## Band gaps in a set of crystals that contain indium

The table lists the band gaps of 9 crystals that contain indium, calculated with HSEsol in VASP 6.6.1. All structures used here had first been relaxed with PBE+D3(BJ). The mean atomic mass was not calculated with the method above. It follows from the chemical formula.

| crystal | structure | mean atomic mass (u) | band gap (eV) |
|---|---|---|---|
| In4TeSe2S | P3m1 | 97.1 | 0.82 |
| In2Se3 | Imm2 | 93.3 | 0.97 |
| AlGaIn2TeSe3 | Cm | 86.4 | 1.28 |
| AlGa2InTe4 | P3m1 | 99.0 | 0.74 |
| Al2GaInTeSe3 | Cm | 75.4 | 1.56 |
| Ga2In2Se3S | P3m1 | 79.8 | 1.28 |
| Ga3InSe2S2 | P3m1 | 68.3 | 1.72 |
| InSbTeSe2 | R3m | 104.4 | 0.54 |
| In2Te3 | Imm2 | 122.5 | 0.72 |

The band gap ranges from 0.54 eV for InSbTeSe2 to 1.72 eV for Ga3InSe2S2. Crystals with a larger band gap mostly have a lower mean atomic mass. The tendency does not hold for In2Te3 and InSbTeSe2. Although the band gap of In2Te3 is larger (0.72 eV against 0.54 eV), its mean atomic mass is higher (122.5 u against 104.4 u).